The formation energy and mean nearest-neighbour distance given here for 6 crystals that contain sulfur were obtained by calculation, using MACE-MPA-0 as implemented in MACE. The column with the mean atomic mass is derived from the formula of each crystal rather than calculated.

```
crystal,structure,formation energy (eV/atom),mean nearest-neighbour distance (Å),mean atomic mass (u)
ZnSn3S4,P3m1,-0.4097,2.5433,68.72
MgHfCu2S4,P-3m1,-0.7902,2.2287,57.27
SrSnS3,P6_3/mmc,-0.9007,2.7368,60.50
Mg2Cd2TeS3,P3m1,-0.9422,2.5470,62.15
Cu2SeSO8,Amm2,-0.9448,1.6435,30.51
TiS2,I4_1/amd,-1.1386,2.4019,37.33
```

SrSnS3 has the largest mean nearest-neighbour distance in this set, 2.7368 Å, while Cu2SeSO8 has the smallest, 1.6435 Å. The mean nearest-neighbour distance and the mean atomic mass tend to go together in this table: a larger mean nearest-neighbour distance usually comes with a higher mean atomic mass. Compare SrSnS3 with ZnSn3S4. Although SrSnS3 has the larger mean nearest-neighbour distance (2.7368 Å, against 2.5433 Å for ZnSn3S4), its mean atomic mass of 60.50 u is lower than the 68.72 u of ZnSn3S4.